# Films with (0001) faces: calculated density of states near the Fermi level and mean nearest-neighbour distance

For 7 films with (0001) faces, the table lists the density of states near the Fermi level and mean nearest-neighbour distance as computed with PBE. I ran all calculations in VASP 6.6.1.

| crystal | crystal structure | film | DOS within 0.2 eV of the Fermi level (states/eV per atom) | mean nearest-neighbour distance (Å) |
|---|---|---|---|---|
| TiTa(0001) | – | 9 Å, Ta at the surface | 1.795 | 2.875 |
| TaSi2(0001) | P6_422 | 11.0 Å | 0.742 | 2.594 |
| LiAg2(0001) | P-3m1 | 20.4 Å | 0.287 | 2.762 |
| NiAg2(0001) | – | 14 Å, Ni at the surface | 1.176 | 2.763 |
| Ir2Ru(0001) | CdI2 type | 13.4 Å | 1.093 | 2.669 |
| Cu(0001) | P6_3/mmc | 4.2 Å | 0.346 | 2.556 |
| La(0001) | – | 9 Å, La at the surface | 2.100 | 3.645 |

A higher density of states near the Fermi level mostly goes along with a larger mean nearest-neighbour distance in this set. An exception: TaSi2(0001) has a higher density of states near the Fermi level than LiAg2(0001) (0.742 states/eV per atom against 0.287 states/eV per atom), yet its mean nearest-neighbour distance of 2.594 Å is smaller than the 2.762 Å of LiAg2(0001). La(0001) shows the largest mean nearest-neighbour distance in the table, 3.645 Å, while Cu(0001) shows the smallest, 2.556 Å.